Films that contain nickel: surface energy and mean nearest-neighbour distance

I calculated the surface energy and mean nearest-neighbour distance of 21 films that contain nickel with r2SCAN, using the unnamed code, and put the results in the table below.

\begin{tabular}{lrrrr}
\hline
crystal & crystal structure & film & surface energy (J/m²) & mean nearest-neighbour distance (Å) \\
\hline
Mg4NiO5(100) & C2/m & 4.3 Å & 3.44 & 1.90 \\
Ni4Mo(101) & I4/m & 8.9 Å & 3.00 & 2.43 \\
NiIrSi2(010) & Pmc2\_1 & 17.9 Å & 2.86 & 2.31 \\
Al2CoNi(001) & P2\_1 & 18.3 Å & 2.70 & 2.37 \\
HfNi3(0001) & R-3m & 12.7 Å & 2.38 & 2.53 \\
Ni3Ge(311) & Cu3Au type & 6.4 Å & 2.23 & 2.35 \\
NbNi4P2(001) & P4\_2/mnm & 8.8 Å & 2.21 & 2.26 \\
FeNi(001) & Pmma & 12.9 Å & 2.11 & 2.45 \\
NiRuGe2(001) & P2\_1 & 9.5 Å & 1.94 & 2.38 \\
NiPtSi2(010) & Pmn2\_1 & 16.2 Å & 1.93 & 2.33 \\
NiPdSi2(001) & P2\_1/m & 17.8 Å & 1.80 & 2.31 \\
TiNiSi4(11-20) & R-3m & 9.1 Å & 1.55 & 2.33 \\
NiCu2(110) & fluorite & 7.5 Å & 1.47 & 2.33 \\
NiPdSiGe(100) & Pmn2\_1 & 8.4 Å & 1.43 & 2.33 \\
NiPt5SiGe3(010) & Amm2 & 6.9 Å & 1.25 & 2.41 \\
TiNiGe2(100) & Pmn2\_1 & 9.8 Å & 1.16 & 2.45 \\
NbNiO4(001) & P2/c & 5.0 Å & 1.12 & 1.85 \\
LaNiBi(110) & half-Heusler & 4.7 Å & 0.83 & 2.49 \\
CoNiAs2(11-20) & P-3m1 & 3.6 Å & 0.66 & 2.30 \\
ZnNiSe2(11-20) & R-3m & 3.6 Å & 0.45 & 2.31 \\
NiAuSn8(010) & C222 & 17.5 Å & 0.40 & 2.70 \\
\hline
\end{tabular}

Mg4NiO5(100) has the highest surface energy in the table at 3.44 J/m², and NiAuSn8(010) has the lowest surface energy at 0.40 J/m². For these entries the surface energy and the mean nearest-neighbour distance look unrelated, at least without a clear trend one way or the other.